For 17 films with (11-20) faces, we report the ionisation energy, minimum direct gap and mean nearest-neighbour distance as obtained from calculations with PBEsol, run in the unnamed code.

```
crystal                 crystal structure                    film  ionisation energy (eV)  minimum direct gap (eV)  mean nearest-neighbour distance (Å)
Be4CdSe2S3(11-20)                     R3m                   3.6 Å                     6.4                      3.2                                2.073
ScGaO3(11-20)                         R3c                  10.3 Å                     6.9                      3.2                                1.905
Rb3Sr3Se2C3O7F3(11-20)                  –  8 Å, Se at the surface                     5.0                      2.8                                1.887
MgZn2CdS4(11-20)                     P3m1                   7.8 Å                     6.1                      2.4                                2.315
ScTlS2(11-20)                    P6_3/mmc                   3.7 Å                     5.8                      2.4                                2.591
ZnGeO3(11-20)                         R-3                   5.0 Å                     7.1                      2.1                                1.856
CdPbSeS(11-20)                        R3m                  10.4 Å                     5.2                      1.7                                2.599
AlAgS2(11-20)                        P3m1                   8.7 Å                     5.8                      1.4                                2.318
AlIn2Sb2As(11-20)                    P3m1                   4.4 Å                     5.1                      1.4                                2.609
In5As3N2(11-20)                       R3m                   4.0 Å                     5.3                      1.4                                2.275
AlInAsP(11-20)                        R3m                  12.2 Å                     5.2                      1.3                                2.437
Ga3In2Sb5(11-20)                      R3m                   4.4 Å                     4.8                      1.3                                2.660
GaCdSbSe(11-20)                       R3m                  10.8 Å                     5.0                      1.0                                2.532
ScGaCu2O4(11-20)                    P-3m1                   7.7 Å                     4.4                      1.0                                1.864
CaCuP(11-20)                     P6_3/mmc                   8.0 Å                     3.7                      0.8                                2.431
Ge3TeSeS(11-20)                      P3m1                   9.9 Å                     4.7                      0.7                                2.510
Ga5As3P2(11-20)                       R3m                   5.9 Å                     5.2                      0.5                                2.389
```

As a rule, though not without exceptions, the crystals whose ionisation energy is higher are also those whose minimum direct gap is larger. One departure from this trend is AlAgS2(11-20): its ionisation energy of 5.8 eV is higher than that of Rb3Sr3Se2C3O7F3(11-20) (5.0 eV), yet its minimum direct gap, 1.4 eV, is smaller than the 2.8 eV of Rb3Sr3Se2C3O7F3(11-20).